Using PBEsol as implemented in the unnamed code, we computed the minimum optical phonon frequency and bulk modulus of 11 crystals that contain zinc. The table below summarizes these values.

| crystal | min. optical phonon at Γ (cm⁻¹) | bulk modulus (GPa) |
|---|---|---|
| Ac2ZnHg (Heusler) | 64.7 | 49.3 |
| Zn2Cd3Hg3Se8 (Cmm2) | 21.7 | 54.6 |
| CaZnO2 (R3m) | 85.7 | 99.9 |
| CaMgZn4As4 (P2/m) | 59.6 | 65.9 |
| ZnSiO3 (Imm2) | 106.3 | 212.8 |
| ZnNiPb2 (P-3m1) | 85.2 | 69.0 |
| ZnBeGe2N4 (I-4) | 196.9 | 190.5 |
| Zn3In2 (R-3m) | 43.8 | 50.9 |
| Y3Zn2Cu (P4/mmm) | 74.4 | 70.0 |
| ZnTlAsSe (R3m) | 36.4 | 52.1 |
| TiZn2PbO6 (R3) | 96.2 | 168.6 |

The values of the minimum optical phonon frequency span from 21.7 cm⁻¹, found for Zn2Cd3Hg3Se8, to 196.9 cm⁻¹, found for ZnBeGe2N4. Crystals with a higher bulk modulus tend to have a higher minimum optical phonon frequency as well. The trend does not hold for Zn2Cd3Hg3Se8 and Ac2ZnHg. Although the bulk modulus of Zn2Cd3Hg3Se8, 54.6 GPa, is higher than that of Ac2ZnHg, 49.3 GPa, its minimum optical phonon frequency is lower, at 21.7 cm⁻¹ against 64.7 cm⁻¹.